Effective electron mass, band gap and mean nearest-neighbour distance of crystals that contain oxygen

The table lists the effective electron mass, band gap and mean nearest-neighbour distance of 6 crystals that contain oxygen, calculated with r2SCAN+D3(BJ)-ATM+SOC in the unnamed code.

| crystal | structure | electron mass (mₑ) | band gap (eV) | mean nearest-neighbour distance (Å) |
|---|---|---|---|---|
| NaTaO3 | cubic perovskite | 0.417 | 2.674 | 2.132 |
| KLiO | I4/mmm | 0.524 | 1.978 | 2.082 |
| LaAlO3 | cubic perovskite | 0.549 | 4.026 | 2.046 |
| KAgO | I4/mmm | 0.620 | 1.923 | 2.251 |
| Li2ZrTeO6 | R3 | 0.775 | 3.791 | 1.944 |
| H4CN2O | Pnma | 0.915 | 5.789 | 1.074 |

The band gap ranges from 1.923 eV for KAgO up to 5.789 eV for H4CN2O. Crystals with a larger band gap mostly have a smaller mean nearest-neighbour distance. The trend fails for NaTaO3 against KLiO: NaTaO3 leads in band gap (2.674 eV against 1.978 eV), but its mean nearest-neighbour distance is larger (2.132 Å against 2.082 Å).